Listed below are the density of states near the Fermi level and Fermi velocity of 15 crystals of the CsCl type, as calculated with LDA in FLEUR MaX-R8.1. The calculations were carried out on structures that had already been relaxed with r2SCAN. The mean atomic mass is not a result of the calculations but follows directly from the chemical formula.

| crystal | DOS within 0.2 eV of the Fermi level (states/eV per atom) | mean Fermi velocity (×10⁵ m/s) | mean atomic mass (u) |
|---|---|---|---|
| FeSi | 0.34 | 1.832 | 42 |
| GaFe | 1.28 | 2.540 | 63 |
| ZrAg | 1.54 | 2.810 | 100 |
| CuPd | 1.03 | 3.009 | 85 |
| FeCo | 0.95 | 3.222 | 57 |
| TiMo | 1.74 | 4.167 | 72 |
| ScAg | 0.89 | 4.181 | 76 |
| YRh | 0.59 | 4.658 | 96 |
| ScCu | 0.70 | 4.758 | 54 |
| ScAu | 0.80 | 4.947 | 121 |
| ScNi | 0.68 | 5.758 | 52 |
| LuAu | 0.49 | 7.065 | 186 |
| AlNi | 0.41 | 7.478 | 43 |
| LiIn | 0.30 | 12.192 | 61 |
| CdAg | 0.25 | 15.636 | 110 |

Crystals with a higher density of states near the Fermi level tend to have a lower Fermi velocity. An exception to this tendency is provided by ScAg and FeSi: ScAg has the higher density of states near the Fermi level of the two (0.89 states/eV per atom against 0.34 states/eV per atom), yet its Fermi velocity (4.181 ×10⁵ m/s) is higher than that of FeSi (1.832 ×10⁵ m/s). In the sequence ScCu 0.70 states/eV per atom, ScAg 0.89 states/eV per atom, ScAu 0.80 states/eV per atom, only one element changes, moving down its group, yet the density of states near the Fermi level neither increases nor decreases throughout.